Results for crystals of three elements: band gap, formation energy and mean nearest-neighbour distance

The table below lists the band gap, formation energy and mean nearest-neighbour distance of 6 crystals of three elements, calculated with r2SCAN in the unnamed plane-wave code.

| crystal | structure | band gap (eV) | formation energy (eV/atom) | mean nearest-neighbour distance (Å) |
|---|---|---|---|---|
| Ta2CrB2 | P4/mbm | 0.000 | -0.7241 | 2.17 |
| Ti4Al3Si5 | Cm | 0.000 | -0.4993 | 2.56 |
| In2Ge2O7 | C2/m | 2.747 | -1.8372 | 1.81 |
| Ti2PtSi2 | P4/mbm | 0.000 | -0.9452 | 2.45 |
| AlPO4 | I-4 | 6.500 | -2.8549 | 1.56 |
| ScGaO3 | R3c | 4.667 | -2.9232 | 1.96 |

- Taken as a group, the 3 crystals that contain oxygen have a mean band gap of 4.638 eV, against 0.000 eV for the rest of the table.
- Crystals with a larger band gap tend to have a lower formation energy, although the relation is not strict.
- The trend does not hold for all pairs. The band gap of AlPO4 is larger than that of ScGaO3 (6.500 eV against 4.667 eV), but its formation energy is higher (-2.8549 eV/atom against -2.9232 eV/atom).